Below are formation energy, longitudinal speed of sound and shear modulus for 11 crystals of four elements. All numbers come from our own MACE-MPA-0 calculations in MACE 0.3.16.

| crystal | structure | formation energy (eV/atom) | longitudinal speed of sound (km/s) | shear modulus (GPa) |
|---|---|---|---|---|
| CsLiTa2O6 | Fm-3m | -2.601 | 6.6 | 110 |
| KTa2AgO6 | P4/mmm | -2.480 | 6.3 | 93 |
| Zn2Ga3InO8 | R-3m | -1.847 | 6.4 | 69 |
| CaSnSO2 | P4/mmm | -1.631 | 5.7 | 46 |
| MgZn4S3O2 | Imm2 | -1.234 | 5.5 | 33 |
| Y2GaInN4 | P2/m | -0.743 | 5.7 | 55 |
| Li4Zn4As3P | P-43m | -0.527 | 5.0 | 36 |
| Al3Ga2InP6 | Pm | -0.482 | 6.5 | 41 |
| ZnAg2SnS4 | Aem2 | -0.383 | 3.9 | 14 |
| PdPt3Bi3Sb5 | P1 | -0.364 | 3.5 | 34 |
| GaIn5As3P3 | Cm | -0.257 | 4.4 | 26 |

CsLiTa2O6 has the highest shear modulus in the table, at 110 GPa, and ZnAg2SnS4 the lowest, at 14 GPa. The shear modulus and the formation energy tend to move in opposite directions: a higher shear modulus usually comes with a lower formation energy. Al3Ga2InP6 and MgZn4S3O2 do not fit the tendency. With the higher shear modulus (41 GPa against 33 GPa), Al3Ga2InP6 still has the higher formation energy (-0.482 eV/atom against -1.234 eV/atom). The 5 crystals that contain oxygen have a mean shear modulus of 70 GPa. The others average 34 GPa.